### On the maximum atomic spin moments of crystals that contain phosphorus

For 6 crystals that contain phosphorus, the maximum atomic spin moments were computed with Quantum ESPRESSO using PBE. The values are collected in the table below. Relaxation of the crystal structures had been carried out with rev-vdW-DF2 before the present calculations. Strictly speaking, the mean atomic mass is not an outcome of the calculations but a consequence of the composition given by the formula.

```
crystal	structure	max. spin moment of an atom (μB)	mean atomic mass (u)
Cr2PCl	P4mm	1.0	42.60
NiPS3	C2/m	1.1	37.17
MnPTe3	R-3	2.1	93.74
MnPTe3	C2/m	2.6	93.74
Mn2PCl	P4mm	3.3	44.08
MnBi2P2I2	R-3m	4.1	112.66
```

Where the maximum atomic spin moment is larger, the mean atomic mass is usually higher too. The tendency is not without exceptions. Thus Mn2PCl has a larger maximum atomic spin moment than MnPTe3 (R-3) (3.3 μB against 2.1 μB), yet its mean atomic mass is lower: 44.08 u compared with 93.74 u. The largest maximum atomic spin moment in the table, 4.1 μB, belongs to MnBi2P2I2, whereas Cr2PCl has the smallest, 1.0 μB.